## Calculated band gap and density of crystals of space group P-3m1 that contain palladium

Each of the 8 crystals of space group P-3m1 that contain palladium in the table has its band gap and density from a calculation with PBEsol, run in CP2K 2026.2.

| crystal | band gap (eV) | density (g/cm³) |
|---|---|---|
| InPdSn2 | 0.0 | 7.7 |
| K2PdC2 | 1.3 | 2.9 |
| AuPd5Sn6 | 0.0 | 9.5 |
| Rb2PdC2 | 1.4 | 3.8 |
| Cs2PdC2 | 1.6 | 4.5 |
| Na2PdC2 | 0.7 | 3.2 |
| PdPt2 | 0.0 | 18.4 |
| Ni2Pd | 0.0 | 10.2 |

The band gap grows step by step along Na2PdC2 0.7 eV, K2PdC2 1.3 eV, Rb2PdC2 1.4 eV, Cs2PdC2 1.6 eV, where a single element moves down its group. In general, the density is lower where the band gap is larger, though not in every case. Compare Cs2PdC2 with K2PdC2: a larger band gap for Cs2PdC2 (1.6 eV against 1.3 eV) comes with a higher density (4.5 g/cm³ against 2.9 g/cm³). The 4 crystals that contain carbon have a mean band gap of 1.2 eV, the others one of 0.0 eV.